### Table of density and volume per atom for crystals of space group Im-3m

This table contains calculated density and volume per atom for 8 crystals of space group Im-3m. Method: PBE. Program: the unnamed code. Mean atomic masses are taken from the formulas, not from the calculations.

| crystal | density (g/cm³) | mean atomic mass (u) | volume per atom (Å³) |
|---|---|---|---|
| Ni3O | 7.0 | 48.0 | 11.4 |
| BeH2 | 0.5 | 3.7 | 12.8 |
| W7Si | 17.3 | 164.4 | 15.8 |
| Si3S | 3.0 | 29.1 | 16.1 |
| ZnS3 | 4.0 | 40.4 | 16.7 |
| Nb3B | 7.1 | 72.4 | 16.9 |
| GaSb3 | 6.5 | 108.8 | 27.6 |
| Bi | 8.5 | 209.0 | 40.9 |

Across the table, the density ranges from 0.5 g/cm³ for BeH2 to 17.3 g/cm³ for W7Si. Where the density is higher, the mean atomic mass is mostly higher as well. Against the trend, Ni3O, although its density (7.0 g/cm³) is higher than that of GaSb3 (6.5 g/cm³), has a mean atomic mass of 48.0 u, which is lower than the 108.8 u of GaSb3. GaSb3 is less dense than Ni3O although its atoms are heavier. The reason is the volume per atom: 27.6 Å³ for GaSb3 against 11.4 Å³ for Ni3O.

With PBE, calculated volumes are usually slightly too large, and the densities correspondingly slightly too small.